### Density, lattice parameter a and formation energy for a set of crystals of space group P-62m that contain antimony

Here are 7 crystals of space group P-62m that contain antimony with their density, lattice parameter a and formation energy. None of these numbers were measured. They come from PBEsol calculations run in the unnamed code. One column needs no calculation. The mean atomic mass comes straight from the formula.

\begin{tabular}{lrrrr}
\hline
crystal & density (g/cm³) & mean atomic mass (u) & a (Å) & formation energy (eV/atom) \\
\hline
ScIrSb & 10.68 & 119.6 & 6.756 & -0.76 \\
CoSb6Te2 & 7.53 & 116.1 & 8.288 & 0.13 \\
Zr6ZnSb2 & 7.43 & 95.1 & 7.634 & -0.58 \\
CoSb6Se2 & 7.41 & 105.3 & 8.028 & 0.12 \\
CoSb6S2 & 7.03 & 94.8 & 7.865 & 0.17 \\
Ca3Ag3SbAs2 & 6.11 & 79.5 & 7.202 & -0.79 \\
Ca3Ag3SbP2 & 5.58 & 69.7 & 7.115 & -0.76 \\
\hline
\end{tabular}

- The formation energy and the lattice parameter a tend to rise together. Where the formation energy is higher, the lattice parameter a is usually larger too.
- Not every crystal fits. ScIrSb has a higher formation energy than Ca3Ag3SbAs2, -0.76 eV/atom against -0.79 eV/atom. Yet its lattice parameter a is smaller, 6.756 Å against 7.202 Å.
- The lattice parameter a climbs steadily in the series CoSb6S2 7.865 Å, CoSb6Se2 8.028 Å, CoSb6Te2 8.288 Å. Each step replaces one element with the next one down the same group.